For this part of the report, 10 point defects in crystals that contain oxygen were calculated with SevenNet-l3i5+D3(BJ) in SevenNet, and their change in volume per atom and distance to the site's neighbours are given in the table.

| crystal | crystal structure | defect | change in volume (%) | mean distance to neighbours (Å) |
|---|---|---|---|---|
| Ba2I2O | Ibam | 25% Se | -2.474 | 3.74 |
| CdH2O2 | P-3m1 | 16.7% Ag | -0.069 | 2.36 |
| LaYO3 | P-3m1 | 16.7% F | 0.872 | 2.35 |
| In2O3 | R-3c | 25% Cd | 3.045 | 2.33 |
| GdTaO4 | C2/c | 12.5% F | 2.124 | 2.19 |
| Ba2ScNbO6 | Fm-3m | Hf-doped, cell of 40 atoms | 0.719 | 2.08 |
| ZnCdSiGeO6 | R3 | Ga-doped, cell of 40 atoms | 2.011 | 1.99 |
| La2MgCoO6 | R-3 | Ir-doped, cell of 40 atoms | 2.241 | 1.98 |
| Hf2SiSnO8 | I-4m2 | V-doped, cell of 24 atoms | -2.308 | 1.94 |
| SrTiGeO5 | P2_1/c | V-doped, cell of 32 atoms | 0.827 | 1.81 |

Sorting the crystals by change in volume per atom did not bring them into any recognisable order of distance to the site's neighbours. Ba2I2O with 25% Se had the largest distance to the site's neighbours of all the crystals, 3.74 Å, whereas the distance to the site's neighbours of V-doped SrTiGeO5 was the smallest, 1.81 Å.